Crystals of space group P2_1/m compared by band gaps

The rows hold 10 crystals of space group P2_1/m. Their band gaps are calculated values, obtained with LDA in Quantum ESPRESSO 7.5. The structures were relaxed beforehand with PBE+D3(BJ). Mean atomic mass comes from the formula alone, not from the calculations. LDA band gaps usually fall short of measured ones.

```
crystal   band gap (eV)  mean atomic mass (u)
LiHO               4.39                  7.98
SbAsO4             3.05                 43.45
Nb2O5              2.61                 37.97
HfS3               0.89                 68.67
Sn2SeS3            0.66                 68.76
SnSeS              0.46                 76.58
TiMoTe4            0.00                109.04
Hf2TeSe3           0.00                120.25
NbWTe4             0.00                131.19
MoTe2              0.00                117.05
```

Mean atomic mass and band gap run in opposite directions, as a rule. A higher mean atomic mass mostly comes with a smaller band gap. Compare SbAsO4 with Nb2O5. The mean atomic mass is 43.45 u for SbAsO4 and 37.97 u for Nb2O5. The band gap is 3.05 eV and 2.61 eV. So SbAsO4 has the higher mean atomic mass and yet the larger band gap. The mean band gap is 3.35 eV for the 3 crystals that contain oxygen, and 0.29 eV for the rest.